Computed band gaps in a set of crystals that contain gallium

For 11 crystals that contain gallium, the band gaps were calculated with PBEsol, using CP2K. The results are given in the following table. Before these calculations, the structures were relaxed with PBE, which is not the method used here. Unlike the other columns, the mean atomic mass was not calculated but derived from the formula.

| crystal | mean atomic mass (u) | band gap (eV) |
|---|---|---|
| Nb4AlGaC2 (P-6m2) | 62 | 0.00 |
| Cr3Ga2W3 (Pmm2) | 106 | 0.00 |
| Ga3Ni9C (P4/mmm) | 58 | 0.00 |
| BaZn2Ga2 (P4/nmm) | 82 | 0.00 |
| Sc2Ta2AlGa3Si4 (C2) | 67 | 0.00 |
| Y6ScGaN8 (C2/m) | 48 | 0.29 |
| Ga2InBN4 (P3m1) | 40 | 0.78 |
| Al6GaAs7 (R3m) | 54 | 1.07 |
| AlGa4P5 (Cm) | 46 | 1.55 |
| GaAlN2 (R-3m) | 31 | 1.98 |
| Ga3AlN4 (P3m1) | 37 | 2.03 |

A larger band gap mostly goes together with a lower mean atomic mass in this table. One departure from this concerns Al6GaAs7 and Y6ScGaN8. Although the band gap of Al6GaAs7 is larger, at 1.07 eV against 0.29 eV, its mean atomic mass is higher, at 54 u against 48 u. A mean band gap of 1.27 eV is found for the 4 crystals that contain nitrogen, and one of 0.37 eV for the others.